## Data for crystals that contain hafnium: formation energy, volume per atom and density

I used SevenNet 0.13.0 with SevenNet-0 to calculate the formation energy, volume per atom and density of 15 crystals that contain hafnium. The table collects the results. The mean atomic mass is listed for reference and follows from the formula alone.

| crystal | structure | formation energy (eV/atom) | mean atomic mass (u) | volume per atom (Å³) | density (g/cm³) |
|---|---|---|---|---|---|
| HfTi3N4 | Cmmm | -1.79 | 47 | 10.175 | 7.7 |
| Hf2TiO6 | P-3m1 | -3.29 | 56 | 10.410 | 8.9 |
| Hf3CrMo2N6 | P3m1 | -0.95 | 72 | 10.661 | 11.2 |
| Hf2Ti2NbN5 | Imm2 | -1.64 | 62 | 10.819 | 9.4 |
| Zr2HfGeO8 | P-42m | -2.99 | 47 | 11.111 | 7.0 |
| Hf3MoN4 | P-6m2 | -1.37 | 86 | 11.253 | 12.7 |
| Hf3SnO8 | Fmm2 | -3.05 | 65 | 11.488 | 9.4 |
| Hf2NO | R-3m | -2.03 | 97 | 11.526 | 13.9 |
| Hf2NbN3 | Immm | -1.54 | 82 | 11.569 | 11.8 |
| Hf2TaC3 | I4/mmm | -0.91 | 96 | 12.027 | 13.2 |
| HfNi3 | R-3m | -0.52 | 89 | 12.851 | 11.5 |
| HfRuPb2O6 | P4/mmm | -1.75 | 79 | 13.615 | 9.6 |
| ZrHfCd2O6 | Fm-3m | -2.18 | 59 | 14.043 | 7.0 |
| ZrHf5O2 | C2 | -1.29 | 127 | 17.365 | 12.1 |
| HfRuSb | half-Heusler | 0.02 | 134 | 21.652 | 10.3 |

The volume per atom of HfRuSb, 21.652 Å³, is the largest in the table, and that of HfTi3N4, 10.175 Å³, is the smallest. As a rule, the volume per atom and the mean atomic mass rise together in this table, though not in every case.

I note ZrHfCd2O6 and Hf3MoN4 as one departure from the rule. The volume per atom of ZrHfCd2O6 (14.043 Å³) is larger than that of Hf3MoN4 (11.253 Å³), and still its mean atomic mass, 59 u, is lower than 86 u. The same break occurs between HfRuPb2O6 and Hf2NO, too. In my data HfRuPb2O6 has a volume per atom of 13.615 Å³ and Hf2NO one of 11.526 Å³, so the volume per atom of HfRuPb2O6 is larger. Even so, the mean atomic mass of HfRuPb2O6 comes out at 79 u, which is lower than the 97 u of Hf2NO.